Given below are mean nearest-neighbour distance, density, band gap and formation energy of 14 crystals that contain zinc, as calculated with r2SCAN using GPAW 26.7.0.

| crystal | structure | mean nearest-neighbour distance (Å) | density (g/cm³) | band gap (eV) | formation energy (eV/atom) |
|---|---|---|---|---|---|
| ZnAlCdAgS4 | I-4 | 2.34 | 4.2 | 2.07 | -0.92 |
| ZnGeAs2 | P-4m2 | 2.43 | 5.3 | 0.00 | -0.21 |
| SrCa3Zn2N4 | Amm2 | 2.07 | 3.9 | 1.04 | -0.79 |
| Zn2SiSnBi4 | I-4 | 2.74 | 7.1 | 0.00 | 0.12 |
| ZnS | P6_3mc | 2.33 | 4.2 | 2.75 | -1.01 |
| ZnGaInTe4 | I-4 | 2.67 | 5.6 | 1.43 | -0.49 |
| Zn2CdTe3 | C222_1 | 2.67 | 5.7 | 1.55 | -0.56 |
| ZnAlGaS4 | I-4 | 2.28 | 3.3 | 3.48 | -1.07 |
| ZnCu2PbSe4 | I-42m | 2.46 | 6.2 | 0.00 | -0.42 |
| Zn3CdTe2S2 | P3m1 | 2.47 | 5.2 | 0.15 | -0.64 |
| ZnCu2Pd | Heusler | 2.56 | 9.6 | 0.00 | -0.17 |
| Zn3Se2S | I-4m2 | 2.39 | 5.0 | 2.10 | -0.90 |
| ZnCd2HgSe4 | Pm | 2.56 | 6.1 | 0.68 | -0.64 |
| K4ZnSb2 | C222_1 | 3.10 | 2.8 | 1.47 | -0.57 |

The largest mean nearest-neighbour distance is found for K4ZnSb2 (3.10 Å), the smallest for SrCa3Zn2N4 (2.07 Å). Where the formation energy is higher, the mean nearest-neighbour distance is usually larger as well. Against this trend, the mean nearest-neighbour distance of ZnCu2Pd (2.56 Å) is smaller than that of K4ZnSb2 (3.10 Å), even though the formation energy of ZnCu2Pd (-0.17 eV/atom) is higher than that of K4ZnSb2 (-0.57 eV/atom). Another exception is given by ZnGeAs2 and ZnCd2HgSe4. The formation energy of ZnGeAs2 is higher, at -0.21 eV/atom against -0.64 eV/atom, but its mean nearest-neighbour distance of 2.43 Å is smaller than that of ZnCd2HgSe4, which is 2.56 Å.